The table below holds calculated values of elastic constant C11, shear modulus and bulk modulus for 18 crystals that contain arsenic. All of them come from PBEsol runs in GPAW 26.7.0.

| crystal | C11 (GPa) | shear modulus (GPa) | bulk modulus (GPa) |
|---|---|---|---|
| WAs (I4_1md) | 333.12 | 87.10 | 222.63 |
| PbAs2O6 (P-31m) | 272.70 | 57.57 | 124.14 |
| GaBSbAs (R3m) | 167.20 | 57.30 | 83.63 |
| Al3AsP2 (I-4m2) | 148.39 | 43.32 | 81.80 |
| BeCdSi2As4 (I-4) | 114.12 | 42.57 | 74.10 |
| Al3As2P (I-4m2) | 140.30 | 41.25 | 76.95 |
| GaAlAs2 (R3m) | 133.23 | 40.41 | 71.57 |
| Al2GaAs3 (P3m1) | 133.21 | 40.12 | 71.97 |
| Al3SbAs2 (I-4m2) | 119.29 | 34.99 | 65.20 |
| GaInAs2 (P-4m2) | 109.42 | 31.83 | 62.87 |
| In3AsP2 (P3m1) | 111.97 | 30.75 | 64.18 |
| Ca2AsCl (R-3m) | 73.40 | 20.78 | 35.85 |
| In3AgAs2Te2 (P-4m2) | 79.37 | 18.79 | 50.76 |
| MgHgPb2As4 (I-4) | 61.68 | 17.78 | 47.86 |
| InAsS4 (I-4) | 30.08 | 10.53 | 18.29 |
| MgZnAsI (P3m1) | 56.93 | 9.35 | 28.30 |
| ScAlAs2 (P-4m2) | 96.64 | 8.44 | 63.84 |
| Na3AsSe4 (P-42_1c) | 38.61 | 7.74 | 22.43 |

The shear modulus ranges from 7.74 GPa for Na3AsSe4 to 87.10 GPa for WAs. A higher shear modulus tends to go with a higher elastic constant C11. MgHgPb2As4 and ScAlAs2 go against this tendency: MgHgPb2As4 has the higher shear modulus (17.78 GPa against 8.44 GPa), yet its elastic constant C11 is lower (61.68 GPa against 96.64 GPa).